Using GPAW and PBE, I worked out the band gap and effective electron mass of 6 crystals of space group P3 that contain oxygen. The results are gathered in the table. The mean atomic mass is not a result of the calculations. I read it off the formula. A calculation of this kind cannot settle whether every crystal here can be made, and a few of them exist only on paper.

```json
[
  {"crystal": "SiGeSn2O8", "band gap (eV)": 2.6, "mean atomic mass (u)": 39, "electron mass (mₑ)": 0.51},
  {"crystal": "SiGe3O8", "band gap (eV)": 3.3, "mean atomic mass (u)": 31, "electron mass (mₑ)": 0.52},
  {"crystal": "Si2GeSnO8", "band gap (eV)": 2.8, "mean atomic mass (u)": 31, "electron mass (mₑ)": 0.58},
  {"crystal": "K3SO2", "band gap (eV)": 1.7, "mean atomic mass (u)": 30, "electron mass (mₑ)": 0.69},
  {"crystal": "ZrSi2GeO8", "band gap (eV)": 4.3, "mean atomic mass (u)": 29, "electron mass (mₑ)": 0.76},
  {"crystal": "Si2SnCO8", "band gap (eV)": 2.6, "mean atomic mass (u)": 26, "electron mass (mₑ)": 0.82}
]
```

There is no obvious pattern connecting the band gap with the mean atomic mass in this set. If I sort the table by band gap, ZrSi2GeO8 comes out on top at 4.3 eV and K3SO2 at the bottom at 1.7 eV.